Calculations with PBE in VASP 6.6.1 supply the distance to the site's neighbours, density of states near the Fermi level and change in volume per atom of the 10 point defects in crystals that contain germanium gathered in the following table.

```
crystal    crystal structure                                           defect  mean distance to neighbours (Å)  DOS within 0.4 eV of the Fermi level (states/eV per atom)  change in volume (%)
Y2MgGe2               P4/mbm                       Lu-doped, cell of 30 atoms                            3.363                                                       0.32                −0.457
GeSn2C                 P-4m2                                            25% N                            2.333                                                       0.24                 0.336
Pt4Si3Ge                  Pm                                         16.7% As                            2.749                                                       0.32                 2.314
Ge7C                   P-43m                       Si-doped, cell of 32 atoms                            2.491                                                       0.08                 3.014
Pt4SiGe                 C2/m                       Sb-doped, cell of 24 atoms                            2.667                                                       0.28                 3.359
Ti4Si7Ge                  C2                                           25% Hf                            2.750                                                       0.36                 3.805
SiGeSn                  P3m1                       In-doped, cell of 24 atoms                            2.726                                                       0.12                 1.605
Si3GeSnC3               P3m1                        P-doped, cell of 32 atoms                            1.828                                                       0.18                −0.017
Pt2Ge                  P-62m                       Sb-doped, cell of 27 atoms                            2.720                                                       0.20                 2.604
Ti4Si3Ge                P2/m  8.33% Al, −1% biaxial strain in the (001) plane                            2.756                                                       0.61                 0.450
```

In general, a higher density of states near the Fermi level goes together with a larger distance to the site's neighbours, though not in every case. For GeSn2C with 25% N, the density of states near the Fermi level of 0.24 states/eV per atom exceeds the 0.12 states/eV per atom of In-doped SiGeSn, yet its distance to the site's neighbours is smaller, 2.333 Å against 2.726 Å, contrary to the trend. P-doped Si3GeSnC3 and Si-doped Ge7C likewise run against the tendency, since P-doped Si3GeSnC3 combines a higher density of states near the Fermi level (0.18 states/eV per atom versus 0.08 states/eV per atom for Si-doped Ge7C) with a distance to the site's neighbours of 1.828 Å, which is smaller than the 2.491 Å found for Si-doped Ge7C. At the top of the range in distance to the site's neighbours stands Lu-doped Y2MgGe2 with 3.363 Å, while P-doped Si3GeSnC3, with 1.828 Å, sits at the bottom. The 3 crystals that contain carbon have a mean distance to the site's neighbours of 2.217 Å, the others one of 2.819 Å.